The table lists the calculated volume per atom and band gap of 13 crystals of space group P-3m1 that contain oxygen, obtained with PBE+D3(BJ) in GPAW. Mean atomic masses derive from the formulas, not from the calculations. Whether each of these crystals can be made is not shown by such calculations. Some of them exist only on paper.

<table>
<tr><th>crystal</th><th>mean atomic mass (u)</th><th>volume per atom (Å³)</th><th>band gap (eV)</th></tr>
<tr><td>In2O3</td><td>55.5</td><td>12.583</td><td>0.71</td></tr>
<tr><td>ZrRe2O8</td><td>53.8</td><td>16.557</td><td>0.00</td></tr>
<tr><td>CdCu2SnO4</td><td>52.8</td><td>12.918</td><td>0.00</td></tr>
<tr><td>Li2Mg2Pb2O5</td><td>50.6</td><td>11.833</td><td>0.23</td></tr>
<tr><td>TiAl2PbO6</td><td>40.5</td><td>11.367</td><td>0.00</td></tr>
<tr><td>Al2SiPbO6</td><td>38.5</td><td>11.555</td><td>0.00</td></tr>
<tr><td>TiSb2H2O6</td><td>35.4</td><td>14.471</td><td>2.36</td></tr>
<tr><td>ZrVO4</td><td>34.4</td><td>12.649</td><td>0.00</td></tr>
<tr><td>CdH2O2</td><td>29.3</td><td>9.970</td><td>1.69</td></tr>
<tr><td>Sr2Li2Mg2O5</td><td>28.9</td><td>11.701</td><td>3.29</td></tr>
<tr><td>ZrV2H2O6</td><td>26.5</td><td>14.638</td><td>2.58</td></tr>
<tr><td>ZrP2H2O6</td><td>22.8</td><td>12.748</td><td>4.29</td></tr>
<tr><td>Ca2Li2Mg2O5</td><td>20.2</td><td>10.542</td><td>4.07</td></tr>
</table>

The band gap broadly runs against the mean atomic mass: crystals whose mean atomic mass is higher mostly have a smaller band gap. In2O3 departs from this: its mean atomic mass is higher than that of TiAl2PbO6 (55.5 u against 40.5 u), yet its band gap is larger (0.71 eV against 0.00 eV). The band gap averages 0.08 eV among the 3 crystals that contain lead and 1.90 eV among the rest.